Crystals of space group P2/c: density and mean nearest-neighbour distance

For 9 crystals of space group P2/c, the density and mean nearest-neighbour distance were calculated with SevenNet-l3i5 in SevenNet and are given in the table. Values of the mean atomic mass derive from the formula rather than from the calculations.

| crystal | density (g/cm³) | mean atomic mass (u) | mean nearest-neighbour distance (Å) |
|---|---|---|---|
| LaNbO4 | 5.806 | 49 | 2.02 |
| TiSiGe | 5.463 | 50 | 2.56 |
| NbGaO4 | 5.655 | 38 | 1.95 |
| GdTaO4 | 8.576 | 67 | 2.00 |
| LuTaO4 | 9.226 | 70 | 1.98 |
| SnSiO3 | 4.622 | 39 | 1.76 |
| TaInO4 | 7.943 | 60 | 1.98 |
| ScNbO4 | 4.621 | 34 | 1.97 |
| YNbO4 | 5.369 | 41 | 2.00 |

The density ranges from 4.621 g/cm³ for ScNbO4 to 9.226 g/cm³ for LuTaO4. Where the density is higher, the mean atomic mass is usually higher too. An exception is NbGaO4: its density is higher than that of YNbO4 (5.655 g/cm³ against 5.369 g/cm³), yet its mean atomic mass is lower (38 u against 41 u). The lower density of YNbO4 despite its heavier atoms follows from the volume per atom, which is 12.671 Å³ for YNbO4 compared with 11.090 Å³ for NbGaO4. The extra volume more than offsets the extra mass. A mean density of 8.582 g/cm³ is found for the 3 crystals that contain tantalum, compared with 5.256 g/cm³ for the rest.